**Survey of maximum shift of a host atom and outward shift of the neighbours in aluminium vacancies**

Listed below are 10 aluminium vacancies with their maximum shift of a host atom and outward shift of the neighbours. All values were computed with MACE-MPA-0+D3(BJ) using MACE 0.3.16.

| crystal | crystal structure | defect | max. shift of a host atom (Å) | mean outward shift of neighbours (Å) |
|---|---|---|---|---|
| LuAl3O6 | Cm | Al vacancy (site 2 of 3), cell of 29 atoms | 0.91 | 0.313 |
| MgAlInO4 | R3m | Al vacancy, cell of 27 atoms | 0.46 | 0.219 |
| ScAlO3 | C2/m | Al vacancy, cell of 29 atoms | 0.31 | 0.175 |
| AlInO3 | R3c | Al vacancy, cell of 39 atoms | 0.27 | 0.144 |
| LaAlO3 | I4/mcm | Al vacancy, cell of 39 atoms | 0.15 | 0.097 |
| Al2Os | I4/mmm | Al vacancy, −1.6% biaxial strain in the (001) plane, cell of 26 atoms | 0.18 | −0.032 |
| AlGaSbAs | R3m | Al vacancy, +0.8% biaxial strain in the (0001) plane, cell of 27 atoms | 0.50 | −0.172 |
| Al2CuAgSe4 | I-4 | Al vacancy (site 1 of 2), cell of 31 atoms | 0.41 | −0.223 |
| Al2GaAs2P | Cm | Al vacancy (next to 2 As and 2 P), cell of 35 atoms | 0.51 | −0.273 |
| Al3In2Sb3As2 | Cm | Al vacancy (site 1 of 3), cell of 29 atoms | 0.44 | −0.303 |

At the two ends of the range in maximum shift of a host atom stand the Al vacancy in LuAl3O6, with 0.91 Å, and the Al vacancy in LaAlO3, with 0.15 Å. Sorting by outward shift of the neighbours gives no consistent order in maximum shift of a host atom.